Young's modulus and density across crystals of four elements

Each row is one of 10 crystals of four elements. The columns give Young's modulus and density. Every value was calculated with SevenNet-0, using SevenNet.

```
crystal      structure  Young's modulus (GPa)  density (g/cm³)
ZrTiVN3           I4mm                    252             6.18
TiTaCo9W          P4mm                    169            11.07
CrWMo2N4         P-3m1                    231            10.16
Ti3Co3SiGe2        P-6                    134             6.72
LaCeCu2Sn2       P-6m2                     57             7.39
Li4TaAlO6         Amm2                    112             4.20
BeFeNiSi         F-43m                    121             6.48
ZrTaAlC3          C2/m                    334             8.05
BaRu2PbO6       P4/mmm                    107             8.13
YAlGa2O6            Cm                    115             4.88
```

No clear trend links the density to the Young's modulus here.